**The change in volume per atom, substitution energy and distance to the site's neighbours of point defects in crystals that contain indium**

None of the numbers in this table were measured. They are the change in volume per atom, substitution energy and distance to the site's neighbours of 11 point defects in crystals that contain indium, computed with PET-MAD-S 1.6+D3(BJ) in UPET 0.3.1.

```
crystal      crystal structure                      defect  change in volume (%)  substitution energy (eV)  mean distance to neighbours (Å)
In6As5P                   C222  Sn-doped, cell of 24 atoms                 1.927                      1.60                            2.733
In3AsP2                   Pmm2   S-doped, cell of 24 atoms                −0.401                     −0.53                            2.645
AlIn3P4                  P-43m  Ge-doped, cell of 32 atoms                 0.071                      1.59                            2.367
GaIn3Te2Se2               P3m1  Al-doped, cell of 32 atoms                −0.999                     −0.12                            2.530
LiIn2AgTe4                 I-4  Cd-doped, cell of 32 atoms                 1.412                      1.20                            2.831
GaInSe2                     Pm  Cd-doped, cell of 32 atoms                 1.003                      0.43                            2.661
Ga3In3Sb4P2               C222  Pb-doped, cell of 24 atoms                 1.273                      0.97                            2.862
Al2Ga3InN6                  Pm  Pb-doped, cell of 24 atoms                 4.591                      5.37                            2.152
InP                zinc blende  Ga-doped, cell of 32 atoms                −1.464                     −0.18                            2.386
In4TeSe2S                 P3m1  Al-doped, cell of 32 atoms                −1.107                     −0.19                            2.520
InN                zinc blende   C-doped, cell of 32 atoms                 0.590                      3.11                            2.153
```

Of all the crystals in the table, Pb-doped Al2Ga3InN6 has the highest substitution energy, at 5.37 eV, and S-doped In3AsP2 has the lowest, at −0.53 eV. As a rule of thumb, the change in volume per atom follows the substitution energy here. A crystal whose substitution energy is higher mostly has a change in volume per atom that is larger. One exception is C-doped InN. Its substitution energy of 3.11 eV is higher than the 1.20 eV of Cd-doped LiIn2AgTe4, but its change in volume per atom, at 0.590 %, is smaller than that of Cd-doped LiIn2AgTe4, at 1.412 %. If we separate the 3 crystals that contain selenium from the rest, the mean substitution energy comes to 0.04 eV for that group and 1.64 eV for the others.